## Calculated maximum atomic spin moments for a set of crystals of space group P4/mmm that contain silver

For 7 crystals of space group P4/mmm that contain silver, the maximum atomic spin moments given below were computed with CP2K 2026.2 at the PBE level. Unlike the other columns, the mean atomic mass is determined by the formula alone and not by the calculations.

```
crystal    max. spin moment of an atom (μB)  mean atomic mass (u)
LaV2AgO6                               1.11                    44
Sr2CrAgO4                              3.81                    50
Al2CoAg                                0.83                    55
AlCo2Ag                                1.46                    63
FeAg                                   3.03                    82
CoAg                                   1.89                    83
AgPtRu4                                0.66                   118
```

A comparison of the mean atomic mass with the maximum atomic spin moment yields no discernible pattern across this set. The largest maximum atomic spin moment in the table, 3.81 μB, belongs to Sr2CrAgO4, and the smallest, 0.66 μB, to AgPtRu4.